### Electron affinity and band gap for a set of films with (100) faces

Table entries give the electron affinity and band gap for 10 films with (100) faces. These values come from HSE06@PBE calculations carried out in GPAW. The structures were not relaxed at the level used here. They were relaxed beforehand with PBEsol.

```
crystal	crystal structure	film	electron affinity (eV)	band gap (eV)
MgCdF4(100)	Cmmm	13.9 Å	4.71	5.184
MgGeO3(100)	Pnma	7.7 Å	4.19	3.668
Al2InP3(100)	I-4m2	7.9 Å	3.97	1.980
Ga3AsP2(100)	Cmc2_1	17.5 Å	3.62	1.900
TaNbO5(100)	Pmn2_1	9.6 Å	3.25	4.111
Si5Sn(100)	I-4m2	5.9 Å, H-capped	3.19	1.734
ZrSiO4(100)	I-4m2	3.7 Å	2.99	5.593
Mg3H2Cl4(100)	I4/mmm	10.9 Å	2.92	5.385
Mg3Se2S(100)	I-4m2	4.1 Å	2.71	4.076
Rb2S3(100)	Cmc2_1	7.4 Å	2.39	2.760
```

The electron affinity ranges from 2.39 eV for Rb2S3(100) to 4.71 eV for MgCdF4(100). The electron affinity does not follow the band gap in any evident way.